Data on elastic constant C11, effective electron mass and effective hole mass for crystals of three elements

Values of elastic constant C11, effective electron mass and effective hole mass are given for 8 crystals of three elements. All were calculated with PBEsol+D3 in SIESTA.

| crystal | structure | C11 (GPa) | electron mass (mₑ) | hole mass (mₑ) |
|---|---|---|---|---|
| Ca2AsBr | R-3m | 78.4 | 0.405 | 0.5 |
| Rb4HCl3 | P4/mmm | 26.4 | 0.495 | 1.8 |
| Ca2AsCl | R-3m | 79.7 | 0.419 | 0.6 |
| Zn4TeSe3 | P-43m | 87.1 | 0.100 | 0.2 |
| MgZnSe2 | R3m | 87.8 | 0.130 | 0.3 |
| AlGa2As3 | P3m1 | 135.9 | 0.055 | 0.1 |
| Al2TeSe | R3m | 81.2 | 0.379 | 0.3 |
| KPbF3 | cubic perovskite | 121.1 | 0.744 | 0.3 |

The elastic constant C11 is highest for AlGa2As3 (135.9 GPa) and lowest for Rb4HCl3 (26.4 GPa). Crystals with a higher elastic constant C11 tend to have a smaller effective hole mass. The tendency does not hold in every case. Compare KPbF3 and Zn4TeSe3: the former has the higher elastic constant C11 (121.1 GPa against 87.1 GPa), but its effective hole mass is larger (0.3 mₑ against 0.2 mₑ).